This page collects the volume per atom, formation energy and net spin moment per atom outside the frozen 4f shells of 11 crystals that contain cobalt, as calculated with PBE in VASP. Unlike the other columns, the mean atomic mass comes straight from the formula rather than from the calculations.

| crystal | structure | volume per atom (Å³) | mean atomic mass (u) | formation energy (eV/atom) | net moment per atom, without frozen 4f (μB) |
|---|---|---|---|---|---|
| DyGaCo12 | Fm-3c | 12.6 | 67 | −0.06 | 1.28 |
| ErCo9Si4 | I4/mcm | 12.0 | 58 | −0.48 | 0.35 |
| ErCd3Co2 | Cmcm | 18.9 | 104 | 0.01 | 0.33 |
| DyCo2As2 | P3_221 | 17.3 | 86 | −0.60 | 0.14 |
| Nd3Co2Si3 | Cmcm | 20.0 | 79 | −0.61 | 0.11 |
| Sr3Dy2Cd4Co | P4/mmm | 28.7 | 110 | −0.12 | 0.10 |
| Sm2Co3C6 | Cmmm | 10.4 | 50 | 0.17 | 0.05 |
| Ho6GaCo2 | Immm | 23.7 | 131 | −0.30 | 0.00 |
| Er2YCo | Pnma | 25.1 | 121 | −0.17 | 0.00 |
| Tm2CoGe2 | C2/m | 19.1 | 108 | −0.75 | 0.00 |
| La2Tm3Ga2Co3 | I2_13 | 21.1 | 110 | −0.33 | 0.00 |

The 3 crystals that contain dysprosium have a mean net spin moment per atom outside the frozen 4f shells of 0.51 μB, compared with 0.10 μB for the rest. The net spin moment per atom outside the frozen 4f shells and the mean atomic mass run roughly against each other in this table, in that a larger net spin moment per atom outside the frozen 4f shells usually comes with a lower mean atomic mass. Comparing ErCd3Co2 and Sm2Co3C6 shows an exception. The net spin moment per atom outside the frozen 4f shells is larger for ErCd3Co2 (0.33 μB) than for Sm2Co3C6 (0.05 μB). The mean atomic mass, however, is higher for ErCd3Co2 (104 u) than for Sm2Co3C6 (50 u).

Volumes calculated with PBE tend to be a little larger than measured ones, which makes the densities slightly too low.